We calculated the elastic constant C13, mean nearest-neighbour distance and elastic constant C44 of 9 crystals of three elements with MACE-MPA-0, using MACE, and the results are collected in the table.

| crystal | C13 (GPa) | mean nearest-neighbour distance (Å) | C44 (GPa) |
|---|---|---|---|
| CoWSi2 (P4/mmm) | 214 | 2.46 | 69.24 |
| FeAuIr6 (P4/mmm) | 229 | 2.69 | 156.42 |
| In4Co3Au (P3m1) | 72 | 2.62 | 11.22 |
| Mn3Zn4W (P4/mmm) | 112 | 2.61 | 93.82 |
| HfSi5N8 (R-3m) | 106 | 1.85 | 191.36 |
| Ni2CuSn (P3m1) | 87 | 2.55 | 24.51 |
| MnCoNi6 (P4/mmm) | 147 | 2.49 | 127.86 |
| Mg2ZnPt3 (R-3m) | 83 | 2.66 | 36.29 |
| Rb2AgI3 (P-3m1) | 13 | 3.43 | 7.00 |

Of all the crystals listed, HfSi5N8 has the highest elastic constant C44 (191.36 GPa) and Rb2AgI3 the lowest (7.00 GPa). If we compare the elastic constant C44 with the elastic constant C13, we find that the two rise together for the most part. HfSi5N8 does not fit this tendency: its elastic constant C44 is higher than that of CoWSi2 (191.36 GPa against 69.24 GPa), yet its elastic constant C13 is lower (106 GPa against 214 GPa).